Calculations with r2SCAN+rVV10 in the unnamed code gave the density of states near the Fermi level, mean nearest-neighbour distance, work function and surface energy shown here for 10 films that contain silicon.

```
crystal	crystal structure	film	DOS within 0.2 eV of the Fermi level (states/eV per atom)	mean nearest-neighbour distance (Å)	work function (eV)	surface energy (J/m²)
TiSi(010)	Cmmm	16.8 Å	0.59	2.63	3.63	1.4
ThCoSi3(100)	I4mm	6.2 Å	0.54	2.39	3.99	1.6
Hf2TaSi2(100)	P4/mbm	16.9 Å	0.55	2.57	4.06	3.1
ZrNi2Si2(100)	I4/mmm	11.2 Å	0.70	2.34	4.71	2.7
NiPdSiGe(010)	P2_1/m	6.9 Å	0.44	2.29	4.72	1.8
NiSi(110)	Pnma	8.4 Å	0.35	2.21	4.73	2.4
NiPdSi2(100)	Pmn2_1	6.8 Å	0.41	2.28	4.75	1.9
NiPtSi2(010)	Pmc2_1	17.4 Å	0.40	2.31	4.77	2.5
Co2NiSi6(11-20)	P-3m1	3.8 Å	0.48	2.27	4.82	1.9
CoAuSi2(100)	Pmn2_1	3.5 Å	0.33	2.21	4.90	1.5
```

A higher density of states near the Fermi level mostly goes with a larger mean nearest-neighbour distance in this set. The tendency does not hold in every case. Compare Co2NiSi6(11-20) and NiPtSi2(010): the former has the higher density of states near the Fermi level (0.48 states/eV per atom against 0.40 states/eV per atom), but its mean nearest-neighbour distance is smaller (2.27 Å against 2.31 Å). Across the table, the density of states near the Fermi level ranges from 0.33 states/eV per atom for CoAuSi2(100) to 0.70 states/eV per atom for ZrNi2Si2(100).